# A table of density and mean nearest-neighbour distance for crystals that contain arsenic

In this example we consider 18 crystals that contain arsenic. For each of them the density and mean nearest-neighbour distance were calculated at the PW91 level using GPAW, and the results are collected in the following table.

```
crystal     structure  density (g/cm³)  mean nearest-neighbour distance (Å)
Ga6AsN5          P31m              5.7                                2.033
Ga3As2N        Cmc2_1              5.4                                2.173
Ga6As5N          P31m              5.2                                2.282
InBAs2           P3m1              5.4                                2.292
Al2Ga2AsP3       Fmm2              3.5                                2.398
Si3As4         P6_3/m              3.6                                2.411
Al2AsP           Pmm2              3.0                                2.422
Al2AsP          P-4m2              3.0                                2.427
RuAs2            Pnnm              8.1                                2.466
Tl2SnAs2S6        P-3              4.9                                2.480
GaAlAs2           R3m              4.3                                2.484
HfTl2As2S6        P-3              5.3                                2.487
Al2In2As3P       Amm2              4.4                                2.495
Mg6AsP3          R-3m              2.3                                2.609
NbAs           I4_1md              7.9                                2.630
In2SbAs         P-4m2              5.4                                2.737
BaMg2As2        P-3m1              4.1                                2.851
BaCd2As2        P-3m1              6.0                                2.885
```

For the crystals listed, density and mean nearest-neighbour distance appear to be unrelated. Among these crystals, the mean nearest-neighbour distance is largest for BaCd2As2 and smallest for Ga6AsN5, with values of 2.885 Å and 2.033 Å respectively.